### Calculated surface energy, ionisation energy and electron affinity of films that contain magnesium

The table collects the calculated surface energy, ionisation energy and electron affinity of 14 films that contain magnesium, obtained with r2SCAN as implemented in the unnamed plane-wave code.

<table>
<tr><th>crystal</th><th>crystal structure</th><th>film</th><th>surface energy (J/m²)</th><th>ionisation energy (eV)</th><th>electron affinity (eV)</th></tr>
<tr><td>Mg4VO5(001)</td><td>I4/m</td><td>4.2 Å</td><td>1.1</td><td>1.93</td><td>1.65</td></tr>
<tr><td>Mg2C(111)</td><td>antifluorite</td><td>9.4 Å</td><td>1.0</td><td>2.98</td><td>2.11</td></tr>
<tr><td>CaMg2Sb2(10-11)</td><td>P-3m1</td><td>14.2 Å</td><td>0.8</td><td>5.15</td><td>3.93</td></tr>
<tr><td>MgS2(11-20)</td><td>R-3m</td><td>10.0 Å</td><td>0.7</td><td>5.19</td><td>3.78</td></tr>
<tr><td>MgTe(001)</td><td>rock salt</td><td>11.9 Å</td><td>0.3</td><td>5.28</td><td>3.99</td></tr>
<tr><td>MgHgTe2(110)</td><td>I-42d</td><td>6.8 Å</td><td>0.3</td><td>5.53</td><td>3.67</td></tr>
<tr><td>MgBe2As2(11-20)</td><td>P-3m1</td><td>3.8 Å</td><td>0.6</td><td>5.54</td><td>3.30</td></tr>
<tr><td>Mg2ZnCdO4(010)</td><td>Amm2</td><td>12.0 Å</td><td>1.0</td><td>5.63</td><td>4.16</td></tr>
<tr><td>MgZnTe2(110)</td><td>I-42d</td><td>15.5 Å</td><td>0.3</td><td>5.75</td><td>3.15</td></tr>
<tr><td>MgZn3O4(11-20)</td><td>R3m</td><td>4.8 Å</td><td>1.3</td><td>5.77</td><td>3.58</td></tr>
<tr><td>MgZn2O3(110)</td><td>Cmc2_1</td><td>9.7 Å</td><td>1.3</td><td>5.80</td><td>3.43</td></tr>
<tr><td>MgCdSe2(11-20)</td><td>R3m</td><td>6.5 Å</td><td>0.5</td><td>6.09</td><td>3.60</td></tr>
<tr><td>MgCdS2(11-20)</td><td>P3m1</td><td>12.2 Å</td><td>0.5</td><td>6.50</td><td>3.70</td></tr>
<tr><td>MgBi2O6(100)</td><td>P4_2/mnm</td><td>4.9 Å</td><td>1.2</td><td>8.13</td><td>6.98</td></tr>
</table>

For the crystals considered here, electron affinity and surface energy vary largely independently of each other.